### Magnesium vacancies and their maximum shift of a host atom, maximum atomic spin moment, outward shift of the neighbours and maximum gap near the Fermi level

Calculations with PBE, run in Quantum ESPRESSO, provide the maximum shift of a host atom, maximum atomic spin moment, outward shift of the neighbours and maximum gap near the Fermi level of the 8 magnesium vacancies listed below.

<table>
<tr><th>crystal</th><th>crystal structure</th><th>defect</th><th>max. shift of a host atom (Å)</th><th>max. spin moment of an atom (μB)</th><th>mean outward shift of neighbours (Å)</th><th>max. gap near the Fermi level (eV)</th></tr>
<tr><td>MgF2</td><td>P4_2/mnm</td><td>Mg vacancy, cell of 23 atoms</td><td>0.187</td><td>0.373</td><td>0.2</td><td>7.21</td></tr>
<tr><td>Mg2SeS</td><td>R3m</td><td>Mg vacancy (next to 3 S and 1 Se), cell of 31 atoms</td><td>0.327</td><td>0.367</td><td>0.2</td><td>2.38</td></tr>
<tr><td>Mg2TiGeO6</td><td>R3</td><td>Mg vacancy (site 2 of 2), cell of 39 atoms</td><td>0.195</td><td>0.311</td><td>0.1</td><td>2.96</td></tr>
<tr><td>MgZnO2</td><td>Cm</td><td>Mg vacancy (site 2 of 3), cell of 35 atoms</td><td>0.243</td><td>0.300</td><td>0.2</td><td>1.92</td></tr>
<tr><td>MgZn3O4</td><td>Pm</td><td>Mg vacancy, cell of 31 atoms</td><td>0.384</td><td>0.255</td><td>0.2</td><td>1.43</td></tr>
<tr><td>MgCu2O4</td><td>I4_1/a</td><td>Mg vacancy, cell of 27 atoms</td><td>0.213</td><td>0.231</td><td>0.1</td><td>0.37</td></tr>
<tr><td>CsMgCl3</td><td>P6_3/mmc</td><td>Mg vacancy, cell of 29 atoms</td><td>0.160</td><td>0.183</td><td>0.2</td><td>5.21</td></tr>
<tr><td>MgO</td><td>rock salt</td><td>Mg vacancy, cell of 53 atoms</td><td>0.116</td><td>0.176</td><td>0.1</td><td>4.49</td></tr>
</table>

As a rule, those crystals whose maximum gap near the Fermi level is larger have a maximum shift of a host atom that is smaller. Not every crystal fits. The Mg vacancy in MgF2 has a larger maximum gap near the Fermi level than the Mg vacancy in MgO (7.21 eV against 4.49 eV), but a larger maximum shift of a host atom (0.187 Å against 0.116 Å).

The same irregularity appears in the comparison of the Mg vacancy in Mg2SeS with the Mg vacancy in MgCu2O4, where the Mg vacancy in Mg2SeS combines the larger maximum gap near the Fermi level (2.38 eV, against 0.37 eV) with a maximum shift of a host atom that is larger (0.327 Å, against 0.213 Å). Of all the entries, the Mg vacancy in MgF2 shows the largest maximum gap near the Fermi level (7.21 eV) and the Mg vacancy in MgCu2O4 the smallest (0.37 eV). The 5 crystals that contain oxygen have a mean maximum gap near the Fermi level of 2.23 eV, compared with 4.93 eV for the others.